The following 11 films that contain platinum are listed with their net spin moment per atom and work function, as calculated in GPAW with PBEsol.

```
crystal         crystal structure                    film  net moment per atom (μB)  work function (eV)
MnCoNiPt(110)                Pmm2                   4.3 Å                     1.657                 5.0
FeNiPt(11-20)                P3m1                   6.6 Å                     1.328                 4.7
Co2PtRh(001)                    –  9 Å, Rh at the surface                     1.308                 5.0
Co4NiPt2(100)                C2/m                   8.5 Å                     1.247                 5.0
FeNi2Pt(110)                 Imma                   6.3 Å                     1.201                 5.3
Co2PdPt(001)                    –  9 Å, Pt at the surface                     1.166                 5.4
CoPt(110)                  P4/mmm                  11.3 Å                     1.135                 5.2
CoNiPt(11-20)                P3m1                   6.5 Å                     1.019                 4.8
Co2PtIr(100)                I-4m2                   7.3 Å                     1.007                 5.2
Ni3Pt2(001)                  C2/m                   8.3 Å                     0.588                 4.9
Al3CoNiPt(010)               Amm2                   6.2 Å                     0.008                 4.9
```

No clear connection between work function and net spin moment per atom is apparent here. Crystals that contain nickel (7 of them) average 4.9 eV in work function. The remaining crystals average 5.2 eV. Work function: maximum 5.4 eV (Co2PdPt(001)), minimum 4.7 eV (FeNiPt(11-20)).